# Calculated values of band gap and density for crystals of space group P6_3mc

Calculated band gap and density of 11 crystals of space group P6_3mc are collected in the table. All values were obtained with PBEsol in SIESTA 5.4.2.

| crystal | band gap (eV) | density (g/cm³) |
|---|---|---|
| LuAuGe | 0.000 | 12.567 |
| MoN | 0.000 | 9.216 |
| HfNbP2 | 0.000 | 8.271 |
| NbInC2 | 0.398 | 6.312 |
| VSbC2 | 0.000 | 5.854 |
| MgHgSe2 | 0.394 | 5.621 |
| SiSn | 0.322 | 4.458 |
| TiC | 0.000 | 4.290 |
| Na6ZnS4 | 2.189 | 2.336 |
| K6ZnS4 | 2.173 | 2.294 |
| Li6ZnS4 | 2.928 | 2.220 |

Where the density is higher, the band gap is usually smaller. NbInC2 departs from this trend. Its density is higher than that of TiC (6.312 g/cm³ against 4.290 g/cm³), yet its band gap is larger (0.398 eV against 0.000 eV). Separating the 3 crystals that contain sulfur from the rest gives a mean band gap of 2.430 eV for this group and 0.139 eV for the remainder.